### Ionisation energy, band gap and surface energy relative to the bulk and H2 of films that contain silicon

Here we look at 7 films that contain silicon. For each of them the table gives the ionisation energy, band gap and surface energy relative to the bulk and H2, calculated with r2SCAN in VASP.

<table>
<tr><th>crystal</th><th>crystal structure</th><th>film</th><th>ionisation energy (eV)</th><th>band gap (eV)</th><th>surface energy against bulk and H2 (J/m²)</th></tr>
<tr><td>SiSn(001)</td><td>Pmma</td><td>12.2 Å, H-capped</td><td>4.58</td><td>0.5</td><td>0.92</td></tr>
<tr><td>Si3Ge(010)</td><td>Pmc2_1</td><td>20.1 Å, H-capped</td><td>4.46</td><td>0.8</td><td>0.23</td></tr>
<tr><td>SiGe5(010)</td><td>Imm2</td><td>18.2 Å, H-capped</td><td>4.41</td><td>0.9</td><td>0.35</td></tr>
<tr><td>SiGe2(001)</td><td>C2/c</td><td>12.9 Å, H-capped</td><td>4.62</td><td>1.1</td><td>0.22</td></tr>
<tr><td>Si2Ge3Sn(100)</td><td>I-4m2</td><td>6.1 Å, H-capped</td><td>4.59</td><td>1.3</td><td>0.26</td></tr>
<tr><td>SiGe(010)</td><td>Ama2</td><td>11.1 Å, H-capped</td><td>4.92</td><td>1.3</td><td>0.56</td></tr>
<tr><td>SiC(10-10)</td><td>P6_3mc</td><td>8.0 Å, H-capped</td><td>5.21</td><td>3.2</td><td>−0.01</td></tr>
</table>

If we compare the band gap with the ionisation energy, we see a general tendency for a larger band gap to come with a higher ionisation energy. We should not read too much into this tendency. For SiGe5(010) the band gap is 0.9 eV and for SiSn(001) it is 0.5 eV, so SiGe5(010) has the larger band gap. Its ionisation energy, however, is lower, at 4.41 eV against 4.58 eV. Of all the crystals listed, SiC(10-10) has the highest ionisation energy, at 5.21 eV. The lowest ionisation energy belongs to SiGe5(010), at 4.41 eV.